### Table: density of states near the Fermi level and change in volume per atom for point defects in crystals that contain silicon

What follows are 8 point defects in crystals that contain silicon with their density of states near the Fermi level and change in volume per atom. Every value comes from our own AM05 calculations in VASP.

```
crystal      crystal structure                      defect  DOS within 0.4 eV of the Fermi level (states/eV per atom)  change in volume (%)
TiTa2Si2                P4/mbm  Sb-doped, cell of 30 atoms                                                       0.44                  2.23
Ni6Pt2Si7Ge                 Pm                    16.7% Al                                                       0.33                  5.61
CoNiSi4                   R-3m                      25% Ge                                                       0.22                  4.19
CoSi2                 fluorite  Zn-doped, cell of 24 atoms                                                       0.24                  2.38
SiGe2Pb                  P-4m2                      25% Ga                                                       0.21                 -4.38
ZrNi2Si2                I4/mmm                      25% Ga                                                       0.67                  2.09
HfReSi                   P-62m                    11.1% Ga                                                       0.37                  0.49
Si2Ge3C                   P3m1  Sb-doped, cell of 24 atoms                                                       0.17                  3.03
```

Knowing the density of states near the Fermi level of a crystal here does not tell you much about its change in volume per atom.